## Calculated minimum direct gap, density and mean nearest-neighbour distance for crystals that contain oxygen

Below are the minimum direct gap, density and mean nearest-neighbour distance of 6 crystals that contain oxygen. All values were calculated with PBE+D3(BJ)+SOC in the unnamed code.

```
crystal  structure  minimum direct gap (eV)  density (g/cm³)  mean nearest-neighbour distance (Å)
WSiO5         I4mm                      1.8            4.666                                 1.72
SnO2      P4_2/mnm                      0.8            6.745                                 2.08
GeO2      P4_2/mnm                      1.4            6.044                                 1.89
SiO2      P4_2/mnm                      5.3            4.208                                 1.77
ZrO2      P4_2/mnm                      3.6            5.298                                 2.11
TiO2      P4_2/mnm                      1.9            4.228                                 1.95
```

The density ranges from 4.208 g/cm³ for SiO2 to 6.745 g/cm³ for SnO2. As a tendency, the density decreases as the minimum direct gap increases, so crystals with a larger minimum direct gap mostly show a lower density. ZrO2 goes against this tendency: its minimum direct gap is larger than that of WSiO5 (3.6 eV against 1.8 eV), yet its density is higher (5.298 g/cm³ against 4.666 g/cm³). The density increases at every step in the series SiO2 4.208 g/cm³, GeO2 6.044 g/cm³, SnO2 6.745 g/cm³, where one element is replaced by the next one down its group.